In this experiment 11 crystals of space group P321 that contain fluorine were calculated with r2SCAN in VASP, and their net spin moments per atom are set out below. No relaxation was performed at this stage. The structures had already been relaxed with PBE+U. The mean atomic mass is not a calculated result. It follows directly from the chemical formula.

<table>
<tr><th>crystal</th><th>mean atomic mass (u)</th><th>net moment per atom (μB)</th></tr>
<tr><td>LiAlNiF6</td><td>23.0</td><td>0.222</td></tr>
<tr><td>NaTiFeF6</td><td>26.7</td><td>0.259</td></tr>
<tr><td>LiGaCoF6</td><td>27.7</td><td>0.334</td></tr>
<tr><td>MgFeCuF6</td><td>28.6</td><td>0.556</td></tr>
<tr><td>KFeCoF6</td><td>29.8</td><td>0.222</td></tr>
<tr><td>LiMn6Ag2F18</td><td>33.1</td><td>1.000</td></tr>
<tr><td>NaCdCoF6</td><td>34.3</td><td>0.148</td></tr>
<tr><td>NaInCoF6</td><td>34.5</td><td>0.333</td></tr>
<tr><td>NaNiSnF6</td><td>34.9</td><td>0.126</td></tr>
<tr><td>NaMnPbF6</td><td>44.3</td><td>0.445</td></tr>
<tr><td>MnGaHgF6</td><td>48.8</td><td>0.586</td></tr>
</table>

Between mean atomic mass and net spin moment per atom the table reveals no consistent trend. No crystal in the table exceeds LiMn6Ag2F18 in net spin moment per atom (1.000 μB), and none falls below NaNiSnF6 (0.126 μB). Averaged over the 3 crystals that contain manganese, the net spin moment per atom is 0.677 μB, against 0.275 μB for the others.